Using PBEsol in SIESTA 5.4.2, we calculate the ionisation energy and band gap for each of 11 films that contain indium. The table shows the values. All structures have already been relaxed with PBE, and we use them as they are.

```
crystal            crystal structure   film  ionisation energy (eV)  band gap (eV)
AlIn4SbP4(010)                    Cm  4.2 Å                    5.34            1.8
ZnAlInO4(11-20)                  R3m  6.6 Å                    6.21            1.7
GaInO3(0001)                     R-3  9.5 Å                    6.30            1.7
GaInSbAs(11-20)                 P3m1  4.4 Å                    5.17            1.6
GaInSbP(11-20)                   R3m  4.3 Å                    5.15            1.6
Ga3InAs4(010)                     Cm  8.3 Å                    5.11            1.3
YScInN3(010)                    Imm2  9.5 Å                    3.77            1.2
AlInCdO4(11-20)                  R3m  8.4 Å                    5.79            1.1
Sc3In2N5(110)                 I4/mmm  9.2 Å                    4.11            0.6
YInB2N4(010)                      Cm  4.3 Å                    4.04            0.6
AlIn2Sb2As(11-20)               P3m1  6.7 Å                    4.75            0.3
```

The band gap tends to rise with the ionisation energy: where the ionisation energy is higher, the band gap is mostly larger too. The tendency does not hold for AlInCdO4(11-20) and GaInSbP(11-20). Although AlInCdO4(11-20) has the higher ionisation energy of the two, 5.79 eV against 5.15 eV, its band gap of 1.1 eV is smaller than the 1.6 eV of GaInSbP(11-20). A second exception involves AlIn2Sb2As(11-20) and YScInN3(010): AlIn2Sb2As(11-20) has the higher ionisation energy (4.75 eV against 3.77 eV), yet its band gap is smaller than that of YScInN3(010) (0.3 eV against 1.2 eV). AlIn4SbP4(010) has the largest band gap in the table, 1.8 eV, and AlIn2Sb2As(11-20) has the smallest band gap, 0.3 eV. We split the table into the 3 crystals that contain nitrogen and the others. The mean band gap is 0.8 eV for the first group and 1.4 eV for the second.